Here we collect 6 crystals that contain yttrium together with their effective electron mass and band gap. Every value was calculated with PBE, using SIESTA. The atomic positions and cell shapes come from an earlier relaxation with r2SCAN.

```
crystal            electron mass (mₑ)  band gap (eV)
Y2HfTiO7 (Cm)                     2.3          2.777
La3YO6 (Cm)                       1.3          3.898
LuYSi2O7 (C2)                     0.5          4.859
CaY2Se4 (spinel)                  0.5          2.176
CaY4CdSe8 (F-43m)                 0.3          1.321
Y2CdSe4 (spinel)                  0.2          0.631
```

As a rule of thumb, a larger effective electron mass goes with a larger band gap in this table, with some exceptions. One exception: Y2HfTiO7 has a larger effective electron mass than LuYSi2O7 (2.3 mₑ against 0.5 mₑ), while its band gap is smaller (2.777 eV against 4.859 eV). The band gap is largest for LuYSi2O7, at 4.859 eV, and smallest for Y2CdSe4, at 0.631 eV. The mean band gap is 1.376 eV for the 3 crystals that contain selenium and 3.845 eV for all the others.